Point defects in crystals that contain sulfur: change in volume per atom and distance to the site's neighbours

The table lists the change in volume per atom and distance to the site's neighbours of 18 point defects in crystals that contain sulfur. All values were calculated with MACE-MPA-0 in MACE.

```
crystal      crystal structure                                         defect  change in volume (%)  mean distance to neighbours (Å)
K2MnS2                    Ibam                                       12.5% As                  1.19                             2.47
Mg3Pb4Se4S3                R3m                                       8.33% Sn                 -0.47                             3.01
CaPbS2                    R-3m                     Sc-doped, cell of 28 atoms                 -1.11                             2.66
ZrS                       Pmmn  25% Hf, +1% biaxial strain in the (100) plane                 -0.70                             2.69
EuPbS2                    R-3m                                         25% Li                 -2.69                             2.95
Ca2CdHgS4                 P3m1                     Cl-doped, cell of 32 atoms                  1.47                             2.94
LiScS2                    R-3m                      P-doped, cell of 52 atoms                  0.41                             2.57
In2S3                     R-3c                     Ge-doped, cell of 30 atoms                  3.58                             2.69
Zn7CdS8                   P3m1                                        4.17% P                  0.32                             2.31
EuS                  rock salt                                       6.25% Sb                  3.11                             3.07
Al2S3                     R-3c                     Se-doped, cell of 30 atoms                  0.92                             2.51
CaS                  rock salt                                         25% Bi                 13.69                             2.99
Ti6SeS5                  P-6m2                                         20% Te                  6.04                             2.77
Zn3Cd3SeS5                P3m1                     Br-doped, cell of 36 atoms                  1.15                             2.86
CuCSN                      R3m                                         25% Cd                  7.85                             2.14
SnS2                     Fd-3m                                       6.25% Mg                  0.41                             2.63
ZnCdSeS                   P3m1                      P-doped, cell of 32 atoms                 -0.64                             2.43
ZnS                zinc blende                                       12.5% Rh                  0.53                             2.37
```

Sort the crystals by distance to the site's neighbours. The change in volume per atom then rises and falls without a clear trend.